The values below are density of states near the Fermi level, distance to the site's neighbours and change in volume per atom of 15 point defects in crystals that contain silicon, computed with PBEsol as implemented in VASP.

| crystal | crystal structure | defect | DOS within 0.4 eV of the Fermi level (states/eV per atom) | mean distance to neighbours (Å) | change in volume (%) |
|---|---|---|---|---|---|
| W2Si3C5 | P3m1 | 20% N | 0.4 | 2.027 | −2.12 |
| Si3Sn | C2/m | 12.5% Ga | 0.2 | 2.469 | −1.67 |
| HfNi2Si2 | I4/mmm | Ta-doped, cell of 45 atoms | 0.5 | 2.933 | −0.57 |
| TiNbSi4 | C2/m | 16.7% W | 0.4 | 2.663 | −0.35 |
| CoNi2Si6 | P-3m1 | Al-doped, cell of 36 atoms | 0.2 | 2.538 | 0.60 |
| LaIrSi3 | I4mm | As-doped, cell of 25 atoms | 0.3 | 2.655 | 0.87 |
| TaWSi4 | C2/m | 25% Nb | 0.2 | 2.658 | 0.97 |
| LaCoCuSi2 | I-4m2 | Zn-doped, cell of 25 atoms | 0.6 | 2.495 | 1.15 |
| SiSn | P3m1 | 5.56% Mg | 0.2 | 2.657 | 1.39 |
| Si4GeSnC4 | R3m | 8.33% B | 0.1 | 1.990 | 1.67 |
| PdPt3Si2Ge2 | Pm | 25% As | 0.3 | 2.599 | 1.88 |
| MnCo2Si | Heusler | Pt-doped, cell of 32 atoms | 0.4 | 2.510 | 2.26 |
| Ni4Si3Ge | R3 | Sb-doped, cell of 32 atoms | 0.4 | 2.560 | 2.50 |
| PdPtIr2Si4 | Pm | 12.5% In | 0.2 | 2.722 | 3.57 |
| CoNiSi2 | Pmn2_1 | 25% Sb, −1.5% biaxial strain in the (100) plane | 0.3 | 2.569 | 9.04 |

The data give no sign of a clear connection between change in volume per atom and distance to the site's neighbours. Of all entries, Ta-doped HfNi2Si2 has the largest distance to the site's neighbours, 2.933 Å, and Si4GeSnC4 with 8.33% B the smallest, 1.990 Å.